The following table reports calculated work function and density of states near the Fermi level for 9 films with (001) faces, obtained with optB88-vdW in CP2K. The structures entering the calculations were taken from an earlier relaxation with PBEsol.

| crystal | crystal structure | film | work function (eV) | DOS within 0.2 eV of the Fermi level (states/eV per atom) |
|---|---|---|---|---|
| NbH(001) | – | 8 Å, H at the surface | 3.808 | 0.789 |
| Nb2HCl(001) | – | 8 Å, Cl at the surface | 4.241 | 1.077 |
| Zn2Al3(001) | Immm | 7.1 Å | 4.269 | 0.486 |
| NbAl12(001) | Im-3 | 11.4 Å | 4.390 | 0.418 |
| PtAs2(001) | C2/m | 5.5 Å | 4.548 | 0.338 |
| RhGe(001) | Pnma | 12.9 Å | 4.574 | 0.462 |
| WSi2(001) | I4/mmm | 11.7 Å | 4.701 | 0.477 |
| Pt2Ge3(001) | Pnma | 9.3 Å | 4.785 | 0.338 |
| ScB12(001) | Fm-3m | 7.4 Å | 5.523 | 0.242 |

A larger work function is, for most of the crystals, accompanied by a lower density of states near the Fermi level. For WSi2(001) and NbAl12(001) the trend is reversed: WSi2(001) has the larger work function of the two (4.701 eV against 4.390 eV), while its density of states near the Fermi level is higher (0.477 states/eV per atom against 0.418 states/eV per atom). The work function ranges from 3.808 eV for NbH(001) to 5.523 eV for ScB12(001).